The table below lists minimum direct gap, ionisation energy and electron affinity for 14 films with (10-10) faces. These are calculated values, obtained with PBE0@PBE using GPAW. All structures used here come from an earlier relaxation with PBE.

| crystal | crystal structure | film | minimum direct gap (eV) | ionisation energy (eV) | electron affinity (eV) |
|---|---|---|---|---|---|
| C(10-10) | P6_3/mmc | 8.7 Å, H-capped | 3.5 | 4.016 | 0.5 |
| GaAs(10-10) | wurtzite | 14.0 Å | 2.0 | 5.596 | 3.6 |
| SiGe(10-10) | wurtzite | 3.4 Å, H-capped | 3.0 | 5.650 | 2.7 |
| SiC(10-10) | P6_3mc | 8.0 Å, H-capped | 4.4 | 5.994 | 1.6 |
| GaP(10-10) | wurtzite | 16.8 Å | 2.9 | 5.998 | 3.2 |
| ZnTe(10-10) | wurtzite | 15.1 Å | 3.0 | 6.092 | 3.1 |
| CdTe(10-10) | wurtzite | 12.1 Å | 2.5 | 6.137 | 3.6 |
| ZnS(10-10) | P6_3mc | 11.1 Å | 2.8 | 6.297 | 3.5 |
| MgTe(10-10) | P6_3mc | 8.0 Å | 3.5 | 6.515 | 3.1 |
| Zn3CdO4(10-10) | – | 11 Å, Cd at the surface | 2.6 | 6.871 | 4.2 |
| MgZnSe2(10-10) | P6_3mc | 7.2 Å | 3.5 | 6.942 | 3.5 |
| GaN(10-10) | wurtzite | 5.6 Å | 3.7 | 6.948 | 3.3 |
| CdS(10-10) | wurtzite | 18.2 Å | 2.8 | 6.998 | 4.2 |
| Rb2SnF6(10-10) | P-3m1 | 21.4 Å | 8.2 | 9.700 | 1.5 |

If you compare minimum direct gaps and electron affinities, the crystals with the larger minimum direct gaps mostly have the smaller electron affinities. The trend does not hold everywhere. GaN(10-10) has a larger minimum direct gap than SiGe(10-10) (3.7 eV vs. 3.0 eV), and still its electron affinity (3.3 eV) is larger than that of SiGe(10-10) (2.7 eV).